**Computed electron affinity, band gap and ionisation energy for films with (11-20) faces**

Each row is one of 7 films with (11-20) faces, and the columns give its electron affinity, band gap and ionisation energy as calculated with PBE+D3 using CP2K 2026.2. The structures themselves were relaxed with r2SCAN, not with the method used for the values.

<table>
<tr><th>crystal</th><th>crystal structure</th><th>film</th><th>electron affinity (eV)</th><th>band gap (eV)</th><th>ionisation energy (eV)</th></tr>
<tr><td>ZnHgTeSe(11-20)</td><td>R3m</td><td>4.3 Å</td><td>3.748</td><td>1.62</td><td>5.37</td></tr>
<tr><td>Si2GeSn(11-20)</td><td>R3m</td><td>6.2 Å, H-capped</td><td>3.156</td><td>1.62</td><td>4.77</td></tr>
<tr><td>AlSb(11-20)</td><td>wurtzite</td><td>4.4 Å</td><td>3.759</td><td>1.54</td><td>5.30</td></tr>
<tr><td>Al2InSb3(11-20)</td><td>P3m1</td><td>8.9 Å</td><td>3.953</td><td>0.84</td><td>4.80</td></tr>
<tr><td>KHgAs(11-20)</td><td>P6_3/mmc</td><td>9.0 Å</td><td>2.974</td><td>0.77</td><td>3.75</td></tr>
<tr><td>MgZnO2(11-20)</td><td>R-3m</td><td>7.5 Å</td><td>4.059</td><td>0.74</td><td>4.80</td></tr>
<tr><td>SrZn2N2(11-20)</td><td>P-3m1</td><td>3.6 Å</td><td>2.625</td><td>0.47</td><td>3.09</td></tr>
</table>

Crystals with a larger electron affinity mostly have a higher ionisation energy as well. ZnHgTeSe(11-20) and MgZnO2(11-20) break the rule: MgZnO2(11-20) has a larger electron affinity (4.059 eV against 3.748 eV) and still a lower ionisation energy (4.80 eV against 5.37 eV). MgZnO2(11-20) has the largest electron affinity, 4.059 eV, and SrZn2N2(11-20) the smallest, 2.625 eV.